Films that contain tin compared by mean nearest-neighbour distance and work function

In this section we look at 12 films that contain tin, whose mean nearest-neighbour distance and work function were calculated with r2SCAN in VASP and are given in the table below.

```
crystal          crystal structure    film  mean nearest-neighbour distance (Å)  work function (eV)
PtSn(10-10)              NiAs type  14.3 Å                               2.7144               4.442
CuAuSnBi(11-20)               P3m1   8.7 Å                               2.6663               4.481
YAuSn(110)            half-Heusler   7.0 Å                               2.8600               4.133
TiRu2Sn(110)               Heusler   4.4 Å                               2.4990               4.442
GaSnTe2(110)                P4/mmm  15.2 Å                               2.9909               4.693
SnAs(110)                rock salt  12.1 Å                               2.7525               4.611
BaSn3(0001)               P6_3/mmc   8.1 Å                               3.1944               3.633
Sn4PbSe5(100)               I4/mmm   6.3 Å                               2.8088               4.278
HfNiSn(110)           half-Heusler   8.6 Å                               2.5389               4.211
Sn2TeSe(11-20)                R-3m   6.5 Å                               2.9454               4.379
PtSn4(001)                    Ccce  12.8 Å                               2.7057               4.367
CoCuSn2(10-10)               P-3m1   3.4 Å                               2.5627               4.539
```

For these crystals, knowing the work function tells us little about the mean nearest-neighbour distance, since the two are not clearly related here. The work function ranges from 3.633 eV for BaSn3(0001) up to 4.693 eV for GaSnTe2(110).